# Exercise: comparing maximum atomic spin moment and maximum shift of a host atom across point defects in crystals that contain nickel

Using PBEsol as implemented in VASP, the maximum atomic spin moment and maximum shift of a host atom were calculated for 11 point defects in crystals that contain nickel. The results are shown below.

| crystal | crystal structure | defect | max. spin moment of an atom (μB) | max. shift of a host atom (Å) |
|---|---|---|---|---|
| MnNi3 | Cu3Au type | C interstitial, cell of 33 atoms | 3.15 | 0.08 |
| FeNi3 | Cu3Au type | Ni-on-Fe antisite, cell of 32 atoms | 2.85 | 0.00 |
| Cr2NiO4 | spinel | O interstitial, cell of 29 atoms | 2.62 | 1.12 |
| CoNi3 | I4/mmm | Co-on-Ni antisite (site 1 of 2), cell of 32 atoms | 1.71 | 0.01 |
| CoNiCu4 | R-3m | Ni-on-Co antisite, cell of 24 atoms | 1.41 | 0.01 |
| Na5NiSO2 | P4/mmm | N interstitial, cell of 37 atoms | 1.06 | 0.96 |
| Al2CoNi3 | P4mm | Ni vacancy (site 2 of 3), cell of 23 atoms | 0.86 | 0.25 |
| FeNiB2 | C2/m | N interstitial, cell of 25 atoms | 0.80 | 0.32 |
| Ni2Pd | P-3m1 | Ni vacancy, cell of 26 atoms | 0.78 | 0.06 |
| Ni3Si | P4/mmm | Si vacancy, +2% biaxial strain in the (001) plane, cell of 31 atoms | 0.02 | 0.08 |
| AlNi3 | Cu3Au type | C interstitial, cell of 33 atoms | 0.00 | 0.07 |

Looking down the maximum atomic spin moment column, the largest value belongs to the C interstitial in MnNi3 (3.15 μB) and the smallest to the C interstitial in AlNi3 (0.00 μB). For this set, the maximum atomic spin moment and the maximum shift of a host atom appear to be unrelated.